We calculated the formation energy, minimum optical phonon frequency and maximum zone-centre phonon frequency without LO shift for 9 crystals that contain carbon with PET-MAD-S 1.6 in UPET. The results are given in the table.

```
crystal	structure	formation energy (eV/atom)	min. optical phonon at Γ (cm⁻¹)	max. phonon at Γ, no LO shift (cm⁻¹)
Si5Ge4SnC2	Cm	0.22	89.38	709
BaMgC4	Cmmm	0.19	-242.20	1925
Hf3Ge2PbC2	Cmm2	0.07	31.42	766
Zr3Ge2PbC2	Cmm2	-0.01	36.16	763
ScRh6Se2C2	Pm	-0.21	50.76	719
Sc3AlC	Pm-3m	-0.72	202.60	494
TiTa5C6	Pmmm	-0.81	76.06	620
Ta4CN	P-3	-0.89	81.03	678
HfTaC2	C2/m	-0.95	87.14	659
```

Crystals with a higher formation energy mostly had a higher maximum zone-centre phonon frequency without LO shift as well, though the tendency was not strict. This did not hold for Si5Ge4SnC2 and Hf3Ge2PbC2. Although the formation energy was higher for Si5Ge4SnC2 (0.22 eV/atom) than for Hf3Ge2PbC2 (0.07 eV/atom), the maximum zone-centre phonon frequency without LO shift of Si5Ge4SnC2 (709 cm⁻¹) was lower than that of Hf3Ge2PbC2 (766 cm⁻¹).

The comparison of Sc3AlC and Ta4CN gave a further exception. For Sc3AlC the formation energy came out higher, at -0.72 eV/atom against -0.89 eV/atom, and the maximum zone-centre phonon frequency without LO shift came out lower, at 494 cm⁻¹ against 678 cm⁻¹. Taking only the 3 crystals that contain tantalum, we obtained a mean formation energy of -0.88 eV/atom, compared with -0.08 eV/atom for all others.

We read each negative entry in the phonon table as an imaginary frequency. Such a frequency meant that the structure, as it was built, was not stable.